A comparison of films with (10-10) faces that contain fluorine by band gap, electron affinity, mean nearest-neighbour distance and surface energy

In the table I have put together the band gap, electron affinity, mean nearest-neighbour distance and surface energy of 6 films with (10-10) faces that contain fluorine. I calculated every value myself in the unnamed plane-wave code at the r2SCAN level.

| crystal | crystal structure | film | band gap (eV) | electron affinity (eV) | mean nearest-neighbour distance (Å) | surface energy (J/m²) |
|---|---|---|---|---|---|---|
| MoBiF6(10-10) | R-3 | 4.9 Å | 1.977 | 3.406 | 2.067 | 0.288 |
| Li2SnF6(10-10) | P-31m | 17.5 Å | 6.359 | 2.968 | 1.963 | 0.372 |
| K2TiF6(10-10) | P-3m1 | 19.8 Å | 5.427 | 2.408 | 2.067 | 0.248 |
| ZnSnF6(10-10) | R-3 | 7.6 Å | 2.996 | 5.841 | 1.928 | 0.814 |
| ThNa2F6(10-10) | P-62m | 5.2 Å | 7.049 | 0.961 | 2.246 | 0.360 |
| SrCa2F6(10-10) | P-3m1 | 6.8 Å | 6.736 | 1.152 | 2.240 | 0.790 |

There is a rough trend in the table. The crystals with a larger electron affinity usually have a smaller band gap. For Li2SnF6(10-10) and K2TiF6(10-10), the relation is reversed. The electron affinity of Li2SnF6(10-10) is larger (2.968 eV against 2.408 eV), but its band gap is larger (6.359 eV against 5.427 eV). I found the largest band gap for ThNa2F6(10-10), at 7.049 eV, while the smallest belongs to MoBiF6(10-10), at 1.977 eV.